Mean nearest-neighbour distance and Fermi velocity in a set of crystals that contain zirconium

Listed below are 15 crystals that contain zirconium together with their mean nearest-neighbour distance and Fermi velocity, as obtained from calculations with WC in GPAW 26.7.0. Unlike the other columns, the mean atomic mass is derived from the formula alone and not from the calculations.

```
crystal   structure  mean nearest-neighbour distance (Å)  mean atomic mass (u)  mean Fermi velocity (×10⁵ m/s)
Zr2TiZn      P4/mmm                                 2.93                  73.9                            2.63
Zr2TiIn      P4/mmm                                 3.01                  86.3                            2.90
ZrS2       fluorite                                 2.68                  51.8                            3.41
Zr2NiPd      P4/mmm                                 2.78                  86.9                            3.53
ZrSe2      fluorite                                 2.82                  83.1                            3.58
Zr2NiAg      P4/mmm                                 2.80                  87.3                            3.83
Zr2NiPt      P4/mmm                                 2.79                 109.1                            3.96
ZrZn3    Cu3Au type                                 2.83                  71.8                            4.21
ZrRh      CsCl type                                 2.82                  97.1                            5.55
ZrCdCu2     Heusler                                 2.73                  82.7                            5.56
ZrCu2Hg     Heusler                                 2.74                 104.7                            5.64
ZrMoC2       P4/mmm                                 2.23                  52.8                            6.27
ZrAlCu2     Heusler                                 2.68                  61.3                            7.09
ZrHfN2       P4/mmm                                 2.26                  74.4                           10.39
ZrN       rock salt                                 2.27                  52.6                           10.41
```

The Fermi velocity ranges from 2.63 ×10⁵ m/s for Zr2TiZn to 10.41 ×10⁵ m/s for ZrN. Ordering the crystals by Fermi velocity shows that the mean nearest-neighbour distance mostly runs the other way. Those with a higher Fermi velocity usually have a smaller mean nearest-neighbour distance. The trend does not hold for all pairs. The Fermi velocity of ZrRh is higher than that of ZrS2 (5.55 ×10⁵ m/s against 3.41 ×10⁵ m/s), but its mean nearest-neighbour distance is larger (2.82 Å against 2.68 Å). The comparison between ZrZn3 and Zr2NiPd yields an additional exception, since ZrZn3 combines the higher Fermi velocity (4.21 ×10⁵ m/s versus 3.53 ×10⁵ m/s) with a mean nearest-neighbour distance that is larger than that of Zr2NiPd (2.83 Å versus 2.78 Å).